Below are mean nearest-neighbour distance and surface energy for 12 films that contain oxygen. All numbers come from SevenNet-0+D3(BJ) calculations run in SevenNet 0.13.0.

| crystal | crystal structure | film | mean nearest-neighbour distance (Å) | surface energy (J/m²) |
|---|---|---|---|---|
| Sr3Ca2O5(010) | C2/m | 5.2 Å | 2.362 | 1.57 |
| Sr2HfSnO6(100) | I4/m | 5.8 Å | 2.095 | 1.25 |
| CaHfO2F2(11-20) | R3m | 3.7 Å | 2.065 | 0.87 |
| ZrHfO4(100) | P2_1 | 10.1 Å | 2.053 | 1.78 |
| SnO2(101) | rutile | 10.7 Å | 2.047 | 1.61 |
| CsLiTeO4(100) | I-4 | 15.1 Å | 2.020 | 0.38 |
| ZrGeO4(010) | Cmmm | 13.5 Å | 1.939 | 1.23 |
| Ta2O5(010) | Cmmm | 6.5 Å | 1.936 | 0.84 |
| AlGaIn2O6(11-20) | R-3 | 5.3 Å | 1.924 | 0.99 |
| AlGaO3(11-20) | R3c | 4.9 Å | 1.840 | 1.77 |
| GeO2(0001) | P3_221 | 7.6 Å | 1.767 | 1.01 |
| SiGeO4(100) | Pmn2_1 | 5.6 Å | 1.723 | 1.10 |

At 2.362 Å, the mean nearest-neighbour distance of Sr3Ca2O5(010) is the largest in the set, while SiGeO4(100) sits at the bottom with 1.723 Å. Within this set, the surface energy cannot be read off from the mean nearest-neighbour distance. Similar mean nearest-neighbour distance, different surface energy: CaHfO2F2(11-20) has 2.065 Å and 0.87 J/m², SnO2(101) has 2.047 Å and 1.61 J/m².